We have now calculated the band gaps for 10 crystals that contain gallium, using PBE+D3 in CP2K 2026.2, and the results are collected in the table. All geometries come from an earlier relaxation with PBEsol. Unlike the other columns, the mean atomic mass comes straight from the formula rather than from the calculations.

<table>
<tr><th>crystal</th><th>band gap (eV)</th><th>mean atomic mass (u)</th></tr>
<tr><td>AlGa7Bi8 (P-4m2)</td><td>0.000</td><td>136.7</td></tr>
<tr><td>GaInBiSb (P3m1)</td><td>0.000</td><td>128.8</td></tr>
<tr><td>Ga3Sb2As (P3m1)</td><td>0.000</td><td>87.9</td></tr>
<tr><td>GaInSbP (Pmn2_1)</td><td>0.000</td><td>84.3</td></tr>
<tr><td>AlGaAg2Se4 (I-4)</td><td>0.715</td><td>78.5</td></tr>
<tr><td>AlGaSbAs (R3m)</td><td>0.423</td><td>73.3</td></tr>
<tr><td>AlGa2As3 (P3m1)</td><td>0.697</td><td>65.2</td></tr>
<tr><td>Ga2InN3 (C222)</td><td>0.741</td><td>49.4</td></tr>
<tr><td>AlGaS3 (Cm)</td><td>1.304</td><td>38.6</td></tr>
<tr><td>GaAl3N4 (P-43m)</td><td>3.463</td><td>25.8</td></tr>
</table>

On the whole, the mean atomic mass goes down as the band gap goes up, although some crystals may not fit the trend. The trend does not hold for AlGaAg2Se4 compared with AlGaSbAs. With 0.715 eV against 0.423 eV, AlGaAg2Se4 has the larger band gap, but its mean atomic mass of 78.5 u is higher than that of AlGaSbAs, which is 73.3 u.

Whether all of these crystals can be made is not something these calculations tell us, and some are known only on paper.